Computed density of states near the Fermi level and Fermi velocity for crystals of three elements

The table below has 8 crystals of three elements in it. The columns are density of states near the Fermi level and Fermi velocity. None of it is measured. It all comes from LDA runs in VASP 6.6.1.

```json
[
  {"crystal": "LiAlCu2 (Heusler)", "DOS within 0.2 eV of the Fermi level (states/eV per atom)": 0.27, "mean Fermi velocity (×10⁵ m/s)": 11.18},
  {"crystal": "AlAu2Sn (P-6m2)", "DOS within 0.2 eV of the Fermi level (states/eV per atom)": 0.27, "mean Fermi velocity (×10⁵ m/s)": 11.20},
  {"crystal": "TaNbGe (P3m1)", "DOS within 0.2 eV of the Fermi level (states/eV per atom)": 0.52, "mean Fermi velocity (×10⁵ m/s)": 4.69},
  {"crystal": "Ru2SN (Pmm2)", "DOS within 0.2 eV of the Fermi level (states/eV per atom)": 0.56, "mean Fermi velocity (×10⁵ m/s)": 3.48},
  {"crystal": "CoNiSn2 (P4/mmm)", "DOS within 0.2 eV of the Fermi level (states/eV per atom)": 0.64, "mean Fermi velocity (×10⁵ m/s)": 3.85},
  {"crystal": "Cu2IN (I-4m2)", "DOS within 0.2 eV of the Fermi level (states/eV per atom)": 0.68, "mean Fermi velocity (×10⁵ m/s)": 3.55},
  {"crystal": "Ti2InAg (P4mm)", "DOS within 0.2 eV of the Fermi level (states/eV per atom)": 1.01, "mean Fermi velocity (×10⁵ m/s)": 2.56},
  {"crystal": "TaVTe2 (R-3m)", "DOS within 0.2 eV of the Fermi level (states/eV per atom)": 1.21, "mean Fermi velocity (×10⁵ m/s)": 3.10}
]
```

The Fermi velocity and the density of states near the Fermi level mostly pull in opposite directions. The crystals with the higher Fermi velocity tend to have the lower density of states near the Fermi level. But look at CoNiSn2 and Ru2SN. CoNiSn2 has the higher Fermi velocity, 3.85 ×10⁵ m/s against 3.48 ×10⁵ m/s. Yet its density of states near the Fermi level is higher: 0.64 states/eV per atom against 0.56 states/eV per atom.